# Crystals of space group I4/mcm that contain oxygen: calculated band gaps

The table lists the band gaps of 6 crystals of space group I4/mcm that contain oxygen, which we calculate with PBEsol in FLEUR. Before these calculations, r2SCAN relaxes all crystal structures. The mean atomic mass does not come from the calculations: it follows from the formula.

| crystal | mean atomic mass (u) | band gap (eV) |
|---|---|---|
| SrTiO3 | 36.70 | 1.86 |
| ScAlO3 | 23.99 | 2.78 |
| SrZrO3 | 45.37 | 3.63 |
| SrHfO3 | 62.82 | 4.05 |
| SrRuO3 | 47.34 | 0.00 |
| SrSnO3 | 50.87 | 1.77 |

- SrHfO3 has the largest band gap in the table, 4.05 eV, and SrRuO3 has the smallest band gap, 0.00 eV.
- We find no clear link between band gap and mean atomic mass here.
- With one element moving down its group, the band gap rises each time, as the series SrTiO3 1.86 eV, SrZrO3 3.63 eV, SrHfO3 4.05 eV shows.